## Computed volume per atom and density of crystals of space group I4/mcm

Calculations with PBE in the unnamed code supply the volume per atom and density of 10 crystals of space group I4/mcm, and the table collects the results. The column for mean atomic mass stands apart from the rest, because it is determined by the formula rather than obtained from the calculations.

```
crystal   volume per atom (Å³)  mean atomic mass (u)  density (g/cm³)
Mg4S                      45.0                  25.9              1.0
Na2Sc                     33.8                  30.3              1.5
B                         11.9                  10.8              1.5
C                          6.4                  12.0              3.1
GaP2                      16.7                  43.9              4.4
CaZrSe3                   26.7                  73.6              4.6
Sc5SbSe2                  20.8                  63.1              5.0
BAs                       13.8                  42.9              5.1
Cd5S                      24.1                  99.0              6.8
Hf5S3                     17.5                 123.6             11.8
```

On the whole, the mean atomic mass and the density rise together: where the mean atomic mass is higher, the density is mostly higher too, with some exceptions. Compare CaZrSe3 with BAs: CaZrSe3 has the higher mean atomic mass, 73.6 u against 42.9 u, while its density of 4.6 g/cm³ is lower than the 5.1 g/cm³ of BAs. CaZrSe3 is the less dense of the two even though its atoms are heavier. The reason is that they take up more room, with a volume per atom of 26.7 Å³ against 13.8 Å³ for BAs. Since density is the mean atomic mass divided by the volume per atom, the extra volume more than cancels the extra mass. Hf5S3 stands out with a density of 11.8 g/cm³, the highest in the table, while the density of Mg4S, at 1.0 g/cm³, is the lowest. Among the crystals in the table, 3 contain sulfur. Their mean density is 6.5 g/cm³, whereas the mean for the others is 3.6 g/cm³.